**Mean nearest-neighbour distance and electron affinity of films that contain oxygen, calculated values**

For 12 films that contain oxygen, the mean nearest-neighbour distance and electron affinity given below were calculated at the PBEsol level using VASP 6.6.1.

| crystal | crystal structure | film | mean nearest-neighbour distance (Å) | electron affinity (eV) |
|---|---|---|---|---|
| ZrTiO4(100) | C2/m | 15.2 Å | 1.963 | 4.092 |
| SrCaPdO3(001) | – | 13 Å, Ca at the surface | 2.142 | 3.175 |
| Zn2CdO3(010) | Imm2 | 10.0 Å | 1.962 | 5.386 |
| ZnSnO3(0001) | R-3 | 14.0 Å | 1.996 | 5.074 |
| MgZn2CdO4(010) | Cm | 8.3 Å | 1.953 | 4.433 |
| LaZnSbO(100) | P4/nmm | 6.3 Å | 2.446 | 2.791 |
| GaBSO2(010) | Ima2 | 13.5 Å | 1.656 | 5.089 |
| NbVO5(010) | Cm | 7.4 Å | 1.738 | 5.067 |
| CaSb2O6(11-20) | P-31m | 7.9 Å | 1.995 | 5.482 |
| ZrO2(001) | I4_1/amd | 13.3 Å | 2.067 | 2.866 |
| BaSrPdO3(001) | – | 13 Å, Ba at the surface | 2.198 | 2.063 |
| CsRbCu2O4(010) | Amm2 | 7.6 Å | 2.055 | 3.424 |

As a rule, though not without exception, the crystals with a larger electron affinity show a smaller mean nearest-neighbour distance. The tendency does not hold for CaSb2O6(11-20) compared with NbVO5(010). Although the electron affinity of CaSb2O6(11-20) is larger, 5.482 eV as opposed to 5.067 eV, its mean nearest-neighbour distance of 1.995 Å is larger than the 1.738 Å of NbVO5(010). Among the crystals listed, CaSb2O6(11-20) has the largest electron affinity (5.482 eV) and BaSrPdO3(001) the smallest (2.063 eV).